This data set lists the surface energy and mean nearest-neighbour distance of 7 films with (110) faces, all calculated with PET-OMat-S in UPET.

| crystal | crystal structure | film | surface energy (J/m²) | mean nearest-neighbour distance (Å) |
|---|---|---|---|---|
| Ca(110) | fcc | 5.8 Å | 0.5 | 3.8217 |
| CdSe(110) | zinc blende | 10.8 Å | 0.3 | 2.6449 |
| ZnTe(110) | zinc blende | 12.8 Å | 0.2 | 2.6391 |
| FeCo(110) | CsCl type | 10.1 Å | 2.3 | 2.4230 |
| TaNbC2(110) | P4/mmm | 11.1 Å | 1.2 | 2.1766 |
| ScN(110) | rock salt | 7.9 Å | 2.8 | 2.1597 |
| AlN(110) | rock salt | 17.2 Å | 3.1 | 1.9901 |

The highest surface energy in the table belongs to AlN(110), at 3.1 J/m². The lowest belongs to ZnTe(110), at 0.2 J/m². Crystals with a larger mean nearest-neighbour distance mostly have a lower surface energy, though not in every case.

Compare Ca(110) with ZnTe(110). Although Ca(110) has the larger mean nearest-neighbour distance (3.8217 Å, against 2.6391 Å for ZnTe(110)), its surface energy of 0.5 J/m² is higher than the 0.2 J/m² of ZnTe(110). TaNbC2(110) and ScN(110) are a useful pair to compare. Their mean nearest-neighbour distance is nearly equal, 2.1766 Å and 2.1597 Å, while the surface energy differs clearly, 1.2 J/m² and 2.8 J/m².